**Calculated values for crystals of space group P-6m2: density and mean nearest-neighbour distance**

Here we turn to 8 crystals of space group P-6m2. Their density and mean nearest-neighbour distance, as listed in the table, come from calculations with OFR2 performed in VASP 6.6.1. Unlike the other columns, the mean atomic mass requires no calculation, since it is fixed by the formula.

| crystal | mean atomic mass (u) | density (g/cm³) | mean nearest-neighbour distance (Å) |
|---|---|---|---|
| Al2SbAs | 62.66 | 5.1 | 2.6921 |
| AlRu5 | 88.72 | 10.9 | 2.6170 |
| NiRu5 | 94.01 | 12.0 | 2.5832 |
| Ca2Cu2AsP | 52.19 | 4.6 | 2.5783 |
| Zr5C2N3 | 52.22 | 6.8 | 2.3239 |
| Nb5C2N3 | 53.06 | 8.0 | 2.2276 |
| Ti5C2N3 | 30.54 | 5.0 | 2.1551 |
| ZnCdO2 | 52.45 | 6.4 | 2.1296 |

A higher density generally goes along with a higher mean atomic mass in this table. The tendency is not without exceptions. Thus Zr5C2N3 has a higher density than Al2SbAs (6.8 g/cm³ against 5.1 g/cm³), yet its mean atomic mass is lower: 52.22 u compared with 62.66 u. Heavier atoms would by themselves make Al2SbAs denser than Zr5C2N3. The volume per atom, however, is 20.505 Å³ for Al2SbAs and only 12.700 Å³ for Zr5C2N3, and because density is mass over volume per atom, the larger volume gives Al2SbAs the lower density.